This screening covered 8 point defects in crystals that contain cobalt. Their maximum atomic spin moment and density of states near the Fermi level were computed with r2SCAN in VASP and are collected in the table. Before these calculations, all structures were relaxed with a different method, PBEsol.

```
crystal	crystal structure	defect	max. spin moment of an atom (μB)	DOS within 0.4 eV of the Fermi level (states/eV per atom)
TiAlCo2	Heusler	Ir-doped, cell of 32 atoms	0.9	0.33
Ba2CoWO6	Fm-3m	16.7% N	2.8	0.15
CoSi	CsCl type	3.12% In	0.9	0.53
Co	hcp	2.78% Ge	1.8	0.81
Al3CoNiIr	P4mm	Ni vacancy, cell of 23 atoms	0.8	0.30
Co7Ir3	P3m1	14.3% Ni	2.0	0.92
TiNbCo4	F-43m	Nb vacancy, cell of 23 atoms	1.5	1.12
Co3W	P6_3/mmc	Pt-doped, cell of 24 atoms	0.8	0.61
```

The maximum atomic spin moment and the density of states near the Fermi level appear to vary independently here.